Calculated with LDA in SIESTA, the surface energy and maximum atomic spin moment of 12 films with (110) faces are summarized in the following table.

| crystal | crystal structure | film | surface energy (J/m²) | max. spin moment of an atom (μB) |
|---|---|---|---|---|
| MnFe(110) | CsCl type | 5.9 Å | 3.62 | 1.54 |
| FeNi(110) | P4/mmm | 5.2 Å | 3.37 | 2.86 |
| CoNi(110) | P4/mmm | 10.3 Å | 3.32 | 1.81 |
| MnCoNi2(110) | Pmmm | 5.9 Å | 2.98 | 3.29 |
| Fe2PdPt(110) | Pmmm | 4.3 Å | 2.36 | 2.92 |
| CoNiPd2(110) | Pmmm | 8.5 Å | 2.24 | 1.90 |
| CdCoIrSi(110) | P4mm | 4.0 Å | 2.24 | 1.09 |
| MnGa(110) | P4/mmm | 11.3 Å | 1.98 | 2.70 |
| MnNiSb(110) | half-Heusler | 6.2 Å | 1.74 | 3.86 |
| MnNi2Sb(110) | Heusler | 6.2 Å | 1.61 | 3.61 |
| MnPtSb(110) | half-Heusler | 11.0 Å | 1.44 | 3.95 |
| MnZnS2(110) | P4/mmm | 4.9 Å | 0.57 | 4.06 |

Of all entries, MnZnS2(110) has the largest maximum atomic spin moment (4.06 μB) and CdCoIrSi(110) the smallest (1.09 μB). There is a clear tendency for the maximum atomic spin moment to be smaller in crystals whose surface energy is higher. Exceptions do occur. FeNi(110) has a higher surface energy than CdCoIrSi(110) (3.37 J/m² against 2.24 J/m²), yet its maximum atomic spin moment is larger (2.86 μB against 1.09 μB). The 3 crystals that contain antimony have a mean maximum atomic spin moment of 3.81 μB, compared with 2.46 μB for the rest.